Ionisation energy, minimum direct gap and electron affinity across films that contain silver

Below are ionisation energy, minimum direct gap and electron affinity of 9 films that contain silver, calculated with HSE06 using VASP. All structures had been relaxed with r2SCAN before these runs.

| crystal | crystal structure | film | ionisation energy (eV) | minimum direct gap (eV) | electron affinity (eV) |
|---|---|---|---|---|---|
| Cs3K2AgSb2(11-20) | R-3m | 9.3 Å | 2.675 | 0.626 | 2.1 |
| AgSbSe(010) | Pnma | 6.4 Å | 5.352 | 1.396 | 4.0 |
| CuAgS(010) | Cmcm | 6.7 Å | 5.645 | 2.328 | 4.1 |
| Ag2O(111) | Pn-3m | 10.9 Å | 5.744 | 1.450 | 4.3 |
| Ga2AgAsSe2(100) | I-4m2 | 8.0 Å | 4.788 | 0.410 | 4.4 |
| InAgSe2(110) | I-42d | 10.7 Å | 6.262 | 1.877 | 4.4 |
| In2AgAsSe2(100) | I-4m2 | 10.7 Å | 4.808 | 0.193 | 4.6 |
| Zn2AgBO4(100) | I-42m | 9.5 Å | 7.278 | 2.142 | 5.1 |
| Ag2O3(110) | Fdd2 | 12.1 Å | 7.037 | 0.952 | 6.1 |

- The minimum direct gap and the ionisation energy tend to move together: larger minimum direct gap, higher ionisation energy.
- Compare CuAgS(010) and Ag2O3(110): the minimum direct gap of CuAgS(010) is larger (2.328 eV against 0.952 eV), while its ionisation energy is lower (5.645 eV against 7.037 eV).
- CuAgS(010) tops the table in minimum direct gap with 2.328 eV, while In2AgAsSe2(100) sits at the bottom with 0.193 eV.